### Crystals that contain caesium: density, minimum direct gap and volume per atom

Density, minimum direct gap and volume per atom were calculated for 6 crystals that contain caesium with PBE+D4 in CP2K 2026.2 and are collected below. Mean atomic mass is not a calculated result. It follows from the formula.

\begin{tabular}{lrrrrr}
\hline
crystal & structure & mean atomic mass (u) & density (g/cm³) & minimum direct gap (eV) & volume per atom (Å³) \\
\hline
Cs3Sb2Cl9 & P-3m1 & 68.7 & 3.36 & 2.4 & 33.9 \\
CsCdF3 & cubic perovskite & 60.5 & 5.34 & 4.2 & 18.8 \\
CsAgO & I4/mmm & 85.6 & 5.14 & 1.5 & 27.6 \\
CsHgF3 & cubic perovskite & 78.1 & 6.40 & 2.4 & 20.3 \\
CsGaS2 & C2/c & 66.7 & 3.53 & 3.1 & 31.4 \\
Cs2CaH2Cl2 & P4/mmm & 54.1 & 2.77 & 3.9 & 32.4 \\
\hline
\end{tabular}

Where the density is higher, the volume per atom is mostly smaller. Cs3Sb2Cl9 vs Cs2CaH2Cl2: the density of Cs3Sb2Cl9 is higher (3.36 g/cm³ vs 2.77 g/cm³), its volume per atom larger (33.9 Å³ vs 32.4 Å³). Contrary to the trend.

Although Cs3Sb2Cl9 has more volume per atom than Cs2CaH2Cl2, it is denser, because its atoms are heavier on average (68.7 u against 54.1 u). The largest volume per atom belongs to Cs3Sb2Cl9 (33.9 Å³) and the smallest to CsCdF3 (18.8 Å³).